Films with (100) faces and their calculated density of states near the Fermi level and work function

All density of states near the Fermi level and work function values for the 6 films with (100) faces below were calculated in the unnamed plane-wave code at the r2SCAN+rVV10 level. Before these calculations, all structures were relaxed with PBE.

```
crystal,crystal structure,film,DOS within 0.2 eV of the Fermi level (states/eV per atom),work function (eV)
HfSi(100),Pnma,6.9 Å,0.4,2.91
ZnNiSn8(100),C222,12.9 Å,0.5,4.31
NiRu5(100),Pmn2_1,5.4 Å,1.5,4.60
ZrNiRuSi2(100),I-4m2,7.7 Å,0.7,4.61
GaCoAgO3(100),Pmn2_1,8.0 Å,0.1,4.95
Co2NiSi6(100),I4/mmm,5.7 Å,0.5,5.02
```

No evident connection between the density of states near the Fermi level and the work function emerges from these data. Of all the crystals in the table, NiRu5(100) shows the highest density of states near the Fermi level (1.5 states/eV per atom) and GaCoAgO3(100) the lowest (0.1 states/eV per atom).